The values below are density of states near the Fermi level, surface energy and mean nearest-neighbour distance of 8 films that contain nickel, computed with r2SCAN as implemented in the unnamed code.

| crystal | crystal structure | film | DOS within 0.2 eV of the Fermi level (states/eV per atom) | surface energy (J/m²) | mean nearest-neighbour distance (Å) |
|---|---|---|---|---|---|
| MnAl2Ni(110) | P4/mmm | 9.9 Å | 0.50 | 1.76 | 2.47 |
| NiS(11-20) | R3m | 4.7 Å | 0.69 | 0.77 | 2.21 |
| Al4Ni5Cu(101) | P4/mmm | 11.3 Å | 0.52 | 2.47 | 2.42 |
| Al5Ni2PtRu2(110) | P4/mmm | 6.4 Å | 0.41 | 1.82 | 2.49 |
| Ni2Cu7(10-10) | P-31m | 15.0 Å | 0.54 | 2.10 | 2.46 |
| Ni3Sn(100) | Pmmn | 4.2 Å | 1.43 | 1.52 | 2.49 |
| VNi3(100) | I4/mmm | 3.5 Å | 1.45 | 2.91 | 2.34 |
| FeNi(001) | Pmma | 4.3 Å | 0.60 | 2.08 | 2.40 |

No clear tendency links the mean nearest-neighbour distance of these crystals to their surface energy.